Point defects in crystals that contain nitrogen: computed maximum shift of a host atom and defect formation energy

We look at 7 point defects in crystals that contain nitrogen in this table. The maximum shift of a host atom and defect formation energy were calculated with PET-OMat-S+D3(BJ), using UPET.

| crystal | crystal structure | defect | max. shift of a host atom (Å) | defect formation energy (eV) |
|---|---|---|---|---|
| GaAlN2 | P3m1 | Al-on-Ga antisite (site 2 of 2), cell of 32 atoms | 0.06 | −1.889 |
| AlCuBrN | I2_12_12_1 | Cu vacancy, +1.6% biaxial strain in the (001) plane, cell of 31 atoms | 0.10 | 0.787 |
| AlGaIn2N4 | I-42m | N vacancy, cell of 31 atoms | 0.16 | 2.174 |
| YScIn2N4 | Pmmm | N interstitial, cell of 33 atoms | 0.66 | 2.203 |
| Al3InN4 | Cm | N vacancy (site 3 of 4), cell of 31 atoms | 0.23 | 2.217 |
| AlGa3In4N8 | P-4 | N vacancy (next to 1 Al, 2 Ga and 1 In), cell of 31 atoms | 0.31 | 2.675 |
| YSc4N5 | C2/m | Sc vacancy (site 2 of 2), cell of 29 atoms | 0.21 | 9.499 |

In most cases a higher defect formation energy goes with a larger maximum shift of a host atom. The tendency does not always hold. For the Sc vacancy in YSc4N5 the defect formation energy is 9.499 eV, for the N interstitial in YScIn2N4 it is 2.203 eV. The maximum shift of a host atom of the Sc vacancy in YSc4N5 is 0.21 Å, which is smaller than the 0.66 Å of the N interstitial in YScIn2N4. The Sc vacancy in YSc4N5 has the highest defect formation energy in the table, at 9.499 eV. The Al-on-Ga antisite in GaAlN2 has the lowest defect formation energy, at −1.889 eV.

The defect energies are for neutral defects, with atoms exchanged with the pure elements.